Here are 16 crystals that contain nitrogen. The columns show density, band gap and volume per atom. These are calculated values. The method is LAK, and the program is VASP. The mean atomic mass comes straight from the chemical formula. It is not part of the calculations.

| crystal | structure | mean atomic mass (u) | density (g/cm³) | band gap (eV) | volume per atom (Å³) |
|---|---|---|---|---|---|
| Ba2NCl | R-3m | 81 | 4.73 | 1.3 | 28.4 |
| GaIn4BN6 | P3 | 52 | 6.49 | 0.8 | 13.3 |
| YGaN2 | P4/mmm | 47 | 5.99 | 0.0 | 12.9 |
| YSc2N3 | C2/m | 37 | 4.77 | 0.7 | 12.8 |
| Al2PN | P4/mmm | 25 | 3.31 | 0.0 | 12.4 |
| ScAlN2 | P-6m2 | 25 | 3.47 | 2.5 | 12.0 |
| ScAl2N3 | P3m1 | 23 | 3.27 | 3.6 | 11.9 |
| NbCr2WN2 | P4mm | 68 | 10.07 | 0.0 | 11.2 |
| TcN | Pm-3m | 56 | 8.31 | 0.0 | 11.2 |
| TaWCN | R3m | 98 | 14.67 | 0.0 | 11.1 |
| Ti2Nb3N5 | I4/mmm | 44 | 6.98 | 0.0 | 10.6 |
| Ga2InB2N5 | I-4m2 | 35 | 5.79 | 2.2 | 9.9 |
| TiVN2 | Pmm2 | 32 | 5.59 | 0.0 | 9.4 |
| GaAlN2 | R-3m | 31 | 5.81 | 3.3 | 8.9 |
| Al2GaB3N6 | P3m1 | 20 | 3.92 | 4.5 | 8.5 |
| AlBN2 | P3m1 | 16 | 3.29 | 5.4 | 8.3 |

Compare the density with the mean atomic mass. Crystals with a higher density mostly have a higher mean atomic mass too. This is a tendency, not a rule. Not every pair fits. Ti2Nb3N5 has the higher density, 6.98 g/cm³ compared with 4.73 g/cm³ for Ba2NCl. Its mean atomic mass, 44 u, is lower than the 81 u of Ba2NCl.

Ba2NCl is the less dense crystal, although its atoms are heavier. The volume per atom settles it. It is 28.4 Å³ for Ba2NCl and 10.6 Å³ for Ti2Nb3N5. Density equals mean atomic mass over volume per atom. The larger volume outweighs the larger mass. Group the crystals by whether they contain aluminium. The 6 that do average 3.84 g/cm³ in density. The others average 7.34 g/cm³.